# Crystals that contain zinc compared by minimum direct gap, density and effective electron mass

We calculated the minimum direct gap, density and effective electron mass of 6 crystals that contain zinc with PBEsol in GPAW, and the table summarizes the results.

<table>
<tr><th>crystal</th><th>structure</th><th>minimum direct gap (eV)</th><th>density (g/cm³)</th><th>electron mass (mₑ)</th></tr>
<tr><td>HfZnO3</td><td>R32</td><td>3.532</td><td>8.37</td><td>0.4</td></tr>
<tr><td>Zn4TeSe2S</td><td>Pm</td><td>0.735</td><td>5.27</td><td>0.1</td></tr>
<tr><td>ZnCd4SeS4</td><td>Cm</td><td>0.921</td><td>4.99</td><td>0.1</td></tr>
<tr><td>ZnCuAgSiS4</td><td>I-4</td><td>1.068</td><td>4.31</td><td>0.2</td></tr>
<tr><td>ZnSn2F6</td><td>Immm</td><td>3.151</td><td>5.18</td><td>0.6</td></tr>
<tr><td>Ca2ZnH6</td><td>I4/mmm</td><td>1.980</td><td>2.89</td><td>0.5</td></tr>
</table>

The minimum direct gap ranges from 0.735 eV for Zn4TeSe2S to 3.532 eV for HfZnO3. Crystals with a larger minimum direct gap mostly have a larger effective electron mass as well, though this is a tendency and not a strict rule. The trend does not hold for HfZnO3 and ZnSn2F6. The minimum direct gap is 3.532 eV for HfZnO3 and 3.151 eV for ZnSn2F6, while the effective electron mass is 0.4 mₑ and 0.6 mₑ respectively, so the effective electron mass of HfZnO3 is smaller. The mean minimum direct gap is 0.908 eV for the 3 crystals that contain sulfur and 2.888 eV for all others. Keep in mind that these calculations say nothing about whether each crystal can be made. Some of them are known only from calculations.